**Crystals of space group P2/m: bulk modulus, band gap and minimum optical phonon frequency**

Below you'll find bulk modulus, band gap and minimum optical phonon frequency for 8 crystals of space group P2/m. These are calculated values (PBE, run in GPAW 26.7.0). The mean atomic mass doesn't come out of the calculations at all. It is fixed by the formula.

| crystal | bulk modulus (GPa) | band gap (eV) | min. optical phonon at Γ (cm⁻¹) | mean atomic mass (u) |
|---|---|---|---|---|
| Cs5RbI6 | 10 | 3.62 | 22.18 | 126.0 |
| Cs5RbBr6 | 13 | 4.18 | 24.97 | 102.5 |
| Cs5RbCl6 | 15 | 4.99 | 25.03 | 80.2 |
| K6BrCl5 | 16 | 4.72 | 53.12 | 41.0 |
| PdPtS2 | 113 | 0.00 | 43.28 | 91.4 |
| AlNiCu2 | 147 | 0.00 | 91.67 | 53.2 |
| RuOsAs4 | 158 | 0.45 | 128.93 | 98.5 |
| ZrW2Mo | 219 | 0.00 | 131.73 | 138.7 |

Of all the crystals listed, ZrW2Mo has the highest minimum optical phonon frequency and Cs5RbI6 the lowest minimum optical phonon frequency: 131.73 cm⁻¹ and 22.18 cm⁻¹, respectively. Going up in bulk modulus, the minimum optical phonon frequency mostly goes up as well: a higher bulk modulus tends to come with a higher minimum optical phonon frequency.

One exception is PdPtS2 compared with K6BrCl5: the bulk modulus of PdPtS2 is higher (113 GPa against 16 GPa), but its minimum optical phonon frequency is lower, at 43.28 cm⁻¹ against 53.12 cm⁻¹. The 3 crystals that contain rubidium have a mean minimum optical phonon frequency of 24.06 cm⁻¹. The rest come to 89.75 cm⁻¹.